## Survey of minimum optical phonon frequency, volume per atom, band gap and density across crystals that contain cadmium

This section reports calculated minimum optical phonon frequency, volume per atom, band gap and density for 7 crystals that contain cadmium. All values come from PBEsol calculations carried out in the unnamed plane-wave code.

| crystal | structure | min. optical phonon at Γ (cm⁻¹) | volume per atom (Å³) | band gap (eV) | density (g/cm³) |
|---|---|---|---|---|---|
| Cd3TeSe2 | Cmc2_1 | 30.73 | 30.02 | 0.574 | 5.742 |
| CdGeCO | P3m1 | -148.78 | 15.03 | 0.000 | 5.885 |
| Cd4HgS5 | Imm2 | 28.00 | 24.83 | 0.634 | 5.422 |
| Cd4TeSe2S | P3m1 | 21.25 | 28.67 | 0.000 | 5.556 |
| CdHg2SeS2 | Cmc2_1 | 25.23 | 26.24 | 0.000 | 6.925 |
| Cd6SeS5 | P-4m2 | 33.66 | 25.24 | 0.860 | 5.010 |
| LiCd2P2 | I4/mmm | -123.80 | 20.35 | 0.000 | 4.793 |

Taken as a whole, the table suggests that a larger band gap usually accompanies a higher minimum optical phonon frequency. One departure from the trend involves Cd3TeSe2 and Cd4HgS5. The minimum optical phonon frequency is 30.73 cm⁻¹ for Cd3TeSe2 and 28.00 cm⁻¹ for Cd4HgS5, whereas the band gap is 0.574 eV and 0.634 eV respectively, so the band gap of Cd3TeSe2 is smaller despite its higher minimum optical phonon frequency. Of the crystals listed, Cd6SeS5 has the highest minimum optical phonon frequency, at 33.66 cm⁻¹, and CdGeCO the lowest minimum optical phonon frequency, at -148.78 cm⁻¹. Averaged over the 4 crystals that contain selenium, the minimum optical phonon frequency is 27.72 cm⁻¹. For the remaining crystals the average is -81.53 cm⁻¹. In the phonon table, imaginary frequencies are listed as negative values. Any such entry indicates that the structure is unstable in this form.